# Computed densities of states near the Fermi level of crystals that contain aluminium

For 9 crystals that contain aluminium, I calculated the densities of states near the Fermi level with PBE+D3 in GPAW, and the results are in the table below. The crystal structures were relaxed with PBEsol before these calculations. The average atomic mass column needs no calculation beyond the formula itself.

| crystal | mean atomic mass (u) | DOS within 0.2 eV of the Fermi level (states/eV per atom) |
|---|---|---|
| AlPb (C2/m) | 117.09 | 0.439 |
| CeAlSi (I4_1md) | 65.06 | 1.963 |
| Al4CuAu (I422) | 61.41 | 0.336 |
| AlCu6Ge (Pmm2) | 60.11 | 0.268 |
| AlGaCu6 (Pmm2) | 59.75 | 0.311 |
| Al2CuAg (P4mm) | 56.34 | 0.362 |
| SrAl2Si2 (P-3m1) | 39.55 | 0.135 |
| Al2Cu (antifluorite) | 39.17 | 0.273 |
| SrAl4 (I4/mmm) | 39.11 | 0.253 |

In terms of density of states near the Fermi level, the range runs from 0.135 states/eV per atom for SrAl2Si2 up to 1.963 states/eV per atom for CeAlSi. Crystals with a higher density of states near the Fermi level mostly have a higher mean atomic mass as well, though not in every case. Al2CuAg and AlCu6Ge go the other way. The density of states near the Fermi level is 0.362 states/eV per atom for Al2CuAg and 0.268 states/eV per atom for AlCu6Ge, so higher for Al2CuAg, but the mean atomic mass of Al2CuAg is lower, 56.34 u against 60.11 u.